**Minimum direct gaps in crystals that contain scandium**

Below you find the minimum direct gaps of 10 crystals that contain scandium. None of these values were measured. They were calculated with optB86b-vdW in VASP. The structures used here were not relaxed with the same method. They were relaxed beforehand with r2SCAN. The average atomic mass is given for reference. It follows from the formula of each crystal.

```
crystal    structure  mean atomic mass (u)  minimum direct gap (eV)
ScOF          P2_1/c                    27                     4.62
KScTi2O6        Amm2                    28                     3.07
ScNbO4          P2/c                    34                     3.58
ScGa3O6           Cm                    35                     2.85
Rb2NaScF6      Fm-3m                    35                     7.05
Rb2KScF6        I4/m                    37                     6.82
CsRb2ScF6       I4/m                    46                     6.30
LaScO3          P3m1                    46                     3.72
KScHf2O6        Amm2                    54                     3.68
Cs2KScI6       Fm-3m                   111                     2.34
```

The mean atomic mass does not rise or fall in any clear way with the minimum direct gap. For these crystals, the two seem unrelated. Now split the table into two groups. 3 crystals contain rubidium. Their mean minimum direct gap is 6.72 eV. The remaining crystals have a mean minimum direct gap of 3.41 eV.